With LDA in SIESTA, the density of states near the Fermi level and net spin moment per atom were calculated for 11 films with (110) faces. The results are listed in the table.

```
crystal         crystal structure                     film  DOS within 0.2 eV of the Fermi level (states/eV per atom)  net moment per atom (μB)
Fe2PdPt(110)                 Pmmm                    6.5 Å                                                       0.87                      1.67
Fe2RhRu(110)                    –   8 Å, Rh at the surface                                                       1.49                      1.64
MnPtSb(110)          half-Heusler                   11.0 Å                                                       0.33                      1.34
MnNiSb(110)          half-Heusler                    8.2 Å                                                       0.46                      1.32
MnGa(110)                  P4/mmm                    5.6 Å                                                       0.80                      1.17
MnNi2Sb(110)              Heusler                    4.2 Å                                                       0.81                      1.12
MnZnS2(110)                P4/mmm                    7.3 Å                                                       0.38                      1.10
Fe2RuOs(110)                    –   8 Å, Os at the surface                                                       1.30                      1.03
Mg3Ni2O5(110)                   –   7 Å, Ni at the surface                                                       0.68                      0.38
Ga6Co4Cu5(110)                  –  10 Å, Co at the surface                                                       0.90                      0.37
CdCoIrSi(110)                P4mm                    6.0 Å                                                       0.95                      0.06
```

At the top of the range in net spin moment per atom stands Fe2PdPt(110), with 1.67 μB. At the bottom stands CdCoIrSi(110), with 0.06 μB. The density of states near the Fermi level and the net spin moment per atom are not related in any clear way here. If only the 3 crystals that contain iron are taken, the mean net spin moment per atom is 1.45 μB. For the others, the mean is 0.86 μB.